Calculated values of the Debye temperature, formation energy, maximum zone-centre phonon frequency without LO shift and estimated Vickers hardness are reported for 12 crystals that contain germanium. UPET 0.3.1 was used throughout, with PET-OMAD-S as the method.

| crystal | structure | elastic Debye temperature (K) | formation energy (eV/atom) | max. phonon at Γ, no LO shift (cm⁻¹) | estimated Vickers hardness (GPa) |
|---|---|---|---|---|---|
| GeSn | wurtzite | 226.81 | 0.04 | 226.21 | 3.7 |
| GeSn2C | Pmn2_1 | 299.59 | 0.53 | 547.20 | 5.9 |
| Si2Ge3Sn | I-4m2 | 301.97 | 0.05 | 375.72 | 4.7 |
| SiGe11 | Cm | 329.94 | 0.00 | 373.71 | 6.1 |
| Si4Ge5Sn | Imm2 | 346.14 | 0.04 | 392.37 | 5.8 |
| Si4Ge4SnC | R3m | 349.00 | 0.27 | 728.01 | 5.4 |
| Si4Ge5Sn2C | Cm | 351.91 | 0.16 | 696.67 | 6.2 |
| Si4GeSn | Cm | 373.76 | 0.06 | 487.92 | 5.7 |
| Si3Ge | Fmm2 | 397.37 | 0.11 | 485.43 | 5.0 |
| Si9Ge | R3m | 522.54 | 0.00 | 499.82 | 7.5 |
| Si14GeC | P-42m | 572.34 | 0.06 | 617.78 | 8.5 |
| Si3Ge3N8 | P3 | 733.35 | −0.72 | 960.85 | 16.1 |

Crystals with a higher Debye temperature tend to have a higher estimated Vickers hardness as well. Contrary to this tendency, Si3Ge has a higher Debye temperature than SiGe11 (397.37 K against 329.94 K), while its estimated Vickers hardness is lower (5.0 GPa against 6.1 GPa).

A further exception is found for Si4Ge4SnC and GeSn2C. Although the Debye temperature of Si4Ge4SnC is higher (349.00 K against 299.59 K), its estimated Vickers hardness is lower (5.4 GPa against 5.9 GPa). Of all entries, Si3Ge3N8 shows the highest estimated Vickers hardness (16.1 GPa) and GeSn the lowest (3.7 GPa). A mean estimated Vickers hardness of 5.3 GPa is obtained for the 7 crystals that contain tin, and one of 8.6 GPa for the remaining crystals.